The table lists the maximum gap near the Fermi level, distance to the site's neighbours and change in volume per atom of 6 point defects in crystals that contain lithium, calculated with LAK in VASP.

| crystal | crystal structure | defect | max. gap near the Fermi level (eV) | mean distance to neighbours (Å) | change in volume (%) |
|---|---|---|---|---|---|
| Li2PtH4 | I4/mmm | Ag-doped, cell of 28 atoms | 1.23 | 1.748 | 1.0 |
| LiTaO3 | R3c | 12.5% Hf | 4.46 | 2.074 | 1.0 |
| NaLiNb2O6 | R3 | Mg-doped, cell of 40 atoms | 3.55 | 2.126 | 0.1 |
| Li2ZrTeO6 | R3 | 25% Pb | 1.49 | 2.475 | 11.4 |
| Li4PbSe2I2 | P4/mmm | 25% S | 1.04 | 2.621 | −7.9 |
| LiNbO2 | P6_3/mmc | 25% Se | 0.83 | 2.646 | 20.2 |

Of the crystals in the table, LiNbO2 with 25% Se has the largest distance to the site's neighbours (2.646 Å) and Ag-doped Li2PtH4 has the smallest distance to the site's neighbours (1.748 Å). Crystals with a larger maximum gap near the Fermi level tend to have a smaller distance to the site's neighbours, though not without exception. An exception can be seen in Mg-doped NaLiNb2O6 and Ag-doped Li2PtH4. With a maximum gap near the Fermi level of 3.55 eV against 1.23 eV, Mg-doped NaLiNb2O6 has the larger maximum gap near the Fermi level, and still its distance to the site's neighbours is larger: 2.126 Å against 1.748 Å for Ag-doped Li2PtH4.